The values of formation energy, density and mean nearest-neighbour distance shown here for 12 crystals of space group Cm that contain silicon come from r2SCAN calculations carried out in VASP. No calculation is needed for the mean atomic mass, which is fixed by the chemical formula.

\begin{tabular}{lrrrr}
\hline
crystal & formation energy (eV/atom) & density (g/cm³) & mean nearest-neighbour distance (Å) & mean atomic mass (u) \\
\hline
Sc2SiGeO7 & -3.131 & 3.794 & 1.749 & 27.5 \\
Hf2Si2SO7 & -3.085 & 6.398 & 1.741 & 46.4 \\
Zr2Si2SO7 & -3.048 & 4.285 & 1.747 & 31.9 \\
HfSi2SnO8 & -2.751 & 6.600 & 1.824 & 40.1 \\
Ni7RuSi8 & -0.490 & 6.285 & 2.291 & 46.0 \\
Al2Co4Si3Ge & -0.405 & 6.029 & 2.293 & 44.7 \\
NbW3Si7Ge & -0.292 & 9.096 & 2.616 & 76.1 \\
TaW2Si3 & -0.231 & 11.805 & 2.539 & 105.5 \\
Ni3SiSn3 & -0.164 & 8.104 & 2.499 & 80.0 \\
Si4SnC5 & -0.087 & 4.274 & 1.904 & 29.1 \\
WSiGe & -0.069 & 11.061 & 2.619 & 94.9 \\
Si2GeSn5 & 0.108 & 5.084 & 2.638 & 90.3 \\
\hline
\end{tabular}

The density and the mean atomic mass go roughly together in this table, in that a higher density usually comes with a higher mean atomic mass. One exception is HfSi2SnO8 against Si2GeSn5: HfSi2SnO8 has the higher density (6.600 g/cm³ against 5.084 g/cm³), yet its mean atomic mass is lower, at 40.1 u compared with 90.3 u. The lower density of Si2GeSn5 comes from the room its atoms take up. They occupy 29.491 Å³ each, compared with 10.092 Å³ in HfSi2SnO8, which more than offsets their greater mass. The density ranges from 3.794 g/cm³ for Sc2SiGeO7 up to 11.805 g/cm³ for TaW2Si3.